Below are 11 films with (10-10) faces. For each, the table gives work function and density of states near the Fermi level, calculated with RPBE in VASP. All structures come from an earlier relaxation with PBEsol.

| crystal | crystal structure | film | work function (eV) | DOS within 0.2 eV of the Fermi level (states/eV per atom) |
|---|---|---|---|---|
| Pd(10-10) | P6_3/mmc | 4.7 Å | 5.044 | 1.8 |
| Zr(10-10) | hcp | 8.3 Å | 4.266 | 1.7 |
| TaCu2Sn(10-10) | – | 7 Å, Ta at the surface | 4.494 | 1.1 |
| IrMo(10-10) | R-3m | 6.3 Å | 4.457 | 1.1 |
| RuRe(10-10) | R-3m | 6.3 Å | 4.416 | 1.0 |
| CuSn(10-10) | – | 7 Å, Sn at the surface | 4.054 | 0.5 |
| Cu2AuSn(10-10) | – | 7 Å, Au at the surface | 4.591 | 0.4 |
| AlCu2Sn(10-10) | – | 7 Å, Al at the surface | 4.075 | 0.4 |
| Zr3CN2(10-10) | P-3m1 | 11.3 Å | 3.384 | 0.3 |
| AlAg(10-10) | R-3m | 6.7 Å | 4.145 | 0.3 |
| ZnAu(10-10) | NiAs type | 10.2 Å | 4.003 | 0.2 |

Pd(10-10) has the largest work function in the table, at 5.044 eV. Zr3CN2(10-10) has the smallest work function, at 3.384 eV. Crystals with a higher density of states near the Fermi level mostly have a larger work function as well. The trend is not strict. One exception is Zr(10-10) compared with Cu2AuSn(10-10). The density of states near the Fermi level of Zr(10-10) is higher (1.7 states/eV per atom against 0.4 states/eV per atom). Its work function, 4.266 eV, is still smaller than the 4.591 eV of Cu2AuSn(10-10). Another case goes against the trend. Compare CuSn(10-10) with AlAg(10-10). For density of states near the Fermi level, CuSn(10-10) leads with 0.5 states/eV per atom, while AlAg(10-10) has 0.3 states/eV per atom. For work function, the order does not follow: CuSn(10-10) has 4.054 eV, AlAg(10-10) has 4.145 eV, so the value for CuSn(10-10) is smaller.